Below you'll find densities of states at the Fermi level of 11 crystals that contain selenium, as calculated with r2SCAN in the unnamed plane-wave code. For the structures themselves, a prior relaxation with PBE+D3(BJ) was used. Keep in mind that the mean atomic mass is simply worked out from the formula.

```
crystal,DOS at the Fermi level (states/eV per atom),mean atomic mass (u)
ReMoSe2S2 (P-6m2),0.35,84.04
NbSeS (P6_3mc),0.97,67.98
TiMoSe2S2 (P-6m2),0.09,60.98
TaSnSe4 (P2/m),0.47,102.59
MoSnSe2S2 (P-6m2),0.29,72.79
TaMoSe2S2 (P-6m2),0.43,83.16
GaSbTeSe2 (R3m),0.11,95.41
PtSe2 (CdI2 type),0.20,117.67
Re2SeS3 (P3m1),0.84,91.26
TiSeS (C2/m),0.15,52.97
NbFeSe4 (Cm),0.24,77.44
```

NbSeS has the highest density of states at the Fermi level here (0.97 states/eV per atom), and TiMoSe2S2 the lowest (0.09 states/eV per atom). There's no obvious connection between mean atomic mass and density of states at the Fermi level in these numbers.